**Mean nearest-neighbour distance, transverse speed of sound and elastic constant C12 of crystals with the half-Heusler structure**

For 12 crystals with the half-Heusler structure, mean nearest-neighbour distance, transverse speed of sound and elastic constant C12 were calculated with MACE-MPA-0, using MACE. The results are tabulated below.

| crystal | mean nearest-neighbour distance (Å) | transverse speed of sound (km/s) | C12 (GPa) |
|---|---|---|---|
| LiTbPb | 2.884 | 2.0 | 28.12 |
| LiInSi | 2.708 | 2.6 | 35.44 |
| LiZnAs | 2.592 | 2.7 | 42.80 |
| InNiSb | 2.730 | 1.9 | 44.06 |
| YNiBi | 2.816 | 2.4 | 58.45 |
| HfCoBi | 2.685 | 2.3 | 85.60 |
| ScRhSe | 2.647 | 2.2 | 103.61 |
| NbNiSi | 2.449 | 3.3 | 130.06 |
| VNiSi | 2.373 | 3.3 | 136.93 |
| NbCoGe | 2.485 | 3.2 | 144.62 |
| RuMoSi | 2.528 | 3.2 | 190.13 |
| RuWSi | 2.534 | 2.8 | 225.85 |

A larger mean nearest-neighbour distance generally goes with a lower transverse speed of sound, though not in every case. LiInSi and ScRhSe break the pattern. Mean nearest-neighbour distance: 2.708 Å for LiInSi, 2.647 Å for ScRhSe. Transverse speed of sound: 2.6 km/s for LiInSi, 2.2 km/s for ScRhSe, so the transverse speed of sound of LiInSi is higher. Of all entries, LiTbPb shows the largest mean nearest-neighbour distance (2.884 Å) and VNiSi the smallest (2.373 Å).